# Table of density and volume per atom for crystals that contain nitrogen

Calculations with PBEsol+D3(BJ)+ATM in GPAW 26.7.0 gave the density and volume per atom listed here for 12 crystals that contain nitrogen. The mean atomic mass is not a calculated result but follows from the formula.

| crystal | structure | density (g/cm³) | mean atomic mass (u) | volume per atom (Å³) |
|---|---|---|---|---|
| Ta2N | CdI2 type | 16.05 | 125.3 | 13.0 |
| TaN | WC type | 15.46 | 97.5 | 10.5 |
| TaN | rock salt | 15.71 | 97.5 | 10.3 |
| Ta2CN | P4/mmm | 15.28 | 97.0 | 10.5 |
| HfN | zinc blende | 11.21 | 96.2 | 14.3 |
| HfN | rock salt | 14.22 | 96.2 | 11.2 |
| HfN | NiAs type | 14.21 | 96.2 | 11.2 |
| GaN | zinc blende | 5.96 | 41.9 | 11.7 |
| ZrTiN2 | P4/mmm | 6.64 | 41.8 | 10.4 |
| CrN | zinc blende | 5.35 | 33.0 | 10.2 |
| BN | zinc blende | 3.56 | 12.4 | 5.8 |
| BN | wurtzite | 3.55 | 12.4 | 5.8 |

- Crystals with a higher density mostly have a higher mean atomic mass as well.
- ZrTiN2 and GaN go against this tendency. The density of ZrTiN2 is higher (6.64 g/cm³ against 5.96 g/cm³), yet its mean atomic mass is lower: 41.8 u against 41.9 u.
- GaN has the heavier atoms yet is the less dense of the two. Its atoms take up more room, with a volume per atom of 11.7 Å³ against 10.4 Å³ for ZrTiN2. Since density is mean atomic mass divided by volume per atom, this larger volume accounts for the lower density.
- Of all entries, Ta2N has the highest density (16.05 g/cm³) and BN (wurtzite) the lowest (3.55 g/cm³).
- Averaged over the 4 crystals that contain tantalum, the density is 15.62 g/cm³. For the rest it is 8.09 g/cm³.